Crystals of space group P-3m1: volume per atom, elastic constant C13 and Debye temperature

This table lists 6 crystals of space group P-3m1. For each one it gives the volume per atom, elastic constant C13 and Debye temperature. All values were calculated with MACE-MPA-0 in MACE.

```
crystal    volume per atom (Å³)  C13 (GPa)  elastic Debye temperature (K)
MnFe2Ni9                  11.24        117                          509.2
HfCrN2                    10.68         97                          434.3
CoNiSn2                   17.38         90                          281.7
GaCu2BiO4                 14.22         81                          246.6
GaAg2BiO4                 15.50         69                          234.7
GaAu2BiO4                 15.51         85                          186.5
```

The elastic constant C13 runs from 69 GPa for GaAg2BiO4 up to 117 GPa for MnFe2Ni9. Now compare the elastic constant C13 with the Debye temperature. A higher elastic constant C13 mostly comes with a higher Debye temperature. But look at GaAu2BiO4 and GaCu2BiO4. GaAu2BiO4 has the higher elastic constant C13, 85 GPa against 81 GPa. Yet its Debye temperature is lower: 186.5 K against 246.6 K. Follow one element down its group: GaCu2BiO4 81 GPa, GaAg2BiO4 69 GPa, GaAu2BiO4 85 GPa. The elastic constant C13 neither rises nor falls the whole way.